Below are the lattice parameter a and maximum zone-centre phonon frequency without LO shift of 13 crystals of space group Fm-3m that contain oxygen. All values come from SevenNet-0 calculations run in SevenNet.

```
crystal    a (Å)  max. phonon at Γ, no LO shift (cm⁻¹)
BaSrRu2O6  8.050                                 572.3
Ba2TiRuO6  8.091                                 670.4
SrHfRu2O6  7.856                                 707.1
SrNbRu2O6  7.799                                 736.0
Sr2SnPbO6  8.408                                 743.7
Sr2ZrPbO6  8.479                                 780.4
ZrSnPb2O6  8.323                                 781.3
Ti2SnPbO6  7.922                                 785.8
Sr2HfSnO6  8.251                                 791.0
LaTaSn2O6  8.664                                 801.0
Y2TiAlO6   7.608                                 809.7
ZrTiSn2O6  8.138                                 825.6
Sc2TiAlO6  7.496                                 877.7
```

For maximum zone-centre phonon frequency without LO shift, the range runs from 572.3 cm⁻¹ for BaSrRu2O6 up to 877.7 cm⁻¹ for Sc2TiAlO6. In this table, maximum zone-centre phonon frequency without LO shift and lattice parameter a show no clear relation to each other. Taking the 4 crystals that contain ruthenium separately, their mean maximum zone-centre phonon frequency without LO shift is 671.5 cm⁻¹, and that of the others 799.6 cm⁻¹.

From calculations of this kind alone, it cannot be said whether every one of these crystals can be made. Some exist only on paper.